For 12 crystals of space group Pmmm, the minimum optical phonon frequency, Fermi velocity, density of states near the Fermi level and Young's modulus were calculated with PBE, using VASP, and are collected in the table.

| crystal | min. optical phonon at Γ (cm⁻¹) | mean Fermi velocity (×10⁵ m/s) | DOS within 0.2 eV of the Fermi level (states/eV per atom) | Young's modulus (GPa) |
|---|---|---|---|---|
| Zn2NiCu | 130 | 6.609 | 0.41 | 112 |
| Ta2AlCu | 75 | 3.902 | 0.52 | 181 |
| TaCoRhRu | 128 | 3.698 | 0.95 | 347 |
| Fe2CoAu | 110 | 3.382 | 0.75 | 136 |
| AgIrRu2 | 108 | 3.265 | 1.18 | 289 |
| Fe2CoAg | 119 | 3.126 | 0.73 | 116 |
| CoNiPt2 | 81 | 3.048 | 1.18 | 269 |
| TiZnNi2 | 152 | 3.013 | 0.85 | 128 |
| Ti2AlCu | 155 | 2.994 | 1.02 | 138 |
| Fe2CoCu | 130 | 2.952 | 0.89 | 133 |
| ZnNi2Re | 93 | 2.607 | 0.81 | 201 |
| MnCo3 | 158 | 1.991 | 1.56 | 279 |

The highest Young's modulus in the table is found for TaCoRhRu (347 GPa), the lowest for Zn2NiCu (112 GPa). Crystals with a higher density of states near the Fermi level mostly have a higher Young's modulus as well. One exception is given by TiZnNi2 and Ta2AlCu, with values of density of states near the Fermi level of 0.85 states/eV per atom and 0.52 states/eV per atom and values of Young's modulus of 128 GPa and 181 GPa. Here the crystal with the higher density of states near the Fermi level, TiZnNi2, has the lower Young's modulus. The 3 crystals that contain iron have a mean Young's modulus of 128 GPa, against 216 GPa for the remaining crystals.